Films with (010) faces and their computed density of states near the Fermi level, surface energy and work function

Below are density of states near the Fermi level, surface energy and work function of 11 films with (010) faces. They come from PBE calculations run in VASP 6.6.1.

```
crystal        crystal structure    film  DOS within 0.2 eV of the Fermi level (states/eV per atom)  surface energy (J/m²)  work function (eV)
In2Ir(010)                  Fddd   5.0 Å                                                        0.5                   0.90                 4.3
AlNi2As(010)              Pmc2_1  17.0 Å                                                        0.5                   1.03                 4.7
PtSi(010)                   Pnma   3.6 Å                                                        0.6                   1.08                 5.1
Si5SnC2(010)                  Cm   8.9 Å                                                        0.2                   1.09                 4.7
NiPtGe2(010)              Pmn2_1  11.2 Å                                                        0.4                   1.47                 4.6
Ni3PdSi4(010)             P2_1/m   6.8 Å                                                        0.4                   1.63                 4.6
TiNbSi4(010)                Amm2   5.3 Å                                                        0.7                   1.93                 4.5
Co5NiRu(010)                  Cm   6.3 Å                                                        1.5                   2.42                 4.5
Nb5VN3(010)                   Cm  18.2 Å                                                        0.6                   2.67                 3.8
TaNbCN(010)                   Cm   4.5 Å                                                        0.7                   2.79                 4.1
WMoC(010)                 Pna2_1  12.2 Å                                                        0.6                   3.05                 4.2
```

WMoC(010) has the highest surface energy in the table, at 3.05 J/m². In2Ir(010) has the lowest, at 0.90 J/m². Where the surface energy is higher, the work function is usually smaller.

The tendency does not hold for NiPtGe2(010) and In2Ir(010). NiPtGe2(010) has a higher surface energy (1.47 J/m² vs. 0.90 J/m²). Its work function is nonetheless larger (4.6 eV vs. 4.3 eV). For the 3 crystals that contain niobium, the mean surface energy is 2.46 J/m². For the rest it is 1.58 J/m².